## Table of Fermi velocity and density of states near the Fermi level for crystals that contain sulfur

For 12 crystals that contain sulfur, Fermi velocity and density of states near the Fermi level were computed at the PBEsol level with VASP, as listed below. Structures were relaxed beforehand with PBE. The mean atomic mass is not a calculated result. It follows from the formula.

```
crystal	mean Fermi velocity (×10⁵ m/s)	DOS within 0.2 eV of the Fermi level (states/eV per atom)	mean atomic mass (u)
Hg2TeS (R-3m)	5.51	0.562	140
In2TeS (R-3m)	6.98	0.515	97
Ga2TeS (R-3m)	8.08	0.447	75
Nb2SeS (P-6m2)	4.50	0.740	74
MgHgS2 (P4/mmm)	5.45	0.228	72
ZnCuSeS (P3m1)	3.90	0.480	60
Ti2SeS (P-6m2)	2.42	0.599	52
NiS (NiAs type)	3.35	0.661	45
NiS (rock salt)	6.55	0.712	45
TiCrS2 (P-3m1)	2.93	0.788	41
KTiS2 (R-3m)	2.04	0.484	38
LiMnS2 (R-3m)	3.42	0.448	31
```

The Fermi velocity ranges from 2.04 ×10⁵ m/s for KTiS2 to 8.08 ×10⁵ m/s for Ga2TeS. As a rule, the entries with higher Fermi velocities also show higher mean atomic masses. Counterexample: NiS (rock salt), Fermi velocity 6.55 ×10⁵ m/s, mean atomic mass 45 u, against Nb2SeS, Fermi velocity 4.50 ×10⁵ m/s, mean atomic mass 74 u. The Fermi velocity is higher for NiS (rock salt), the mean atomic mass lower. Averaged over the 3 crystals that contain tellurium, the Fermi velocity is 6.86 ×10⁵ m/s. The remaining entries average 3.84 ×10⁵ m/s. Hg2TeS: Fermi velocity 5.51 ×10⁵ m/s, mean atomic mass 140 u. MgHgS2: Fermi velocity 5.45 ×10⁵ m/s, mean atomic mass 72 u. Close in Fermi velocity, far apart in mean atomic mass.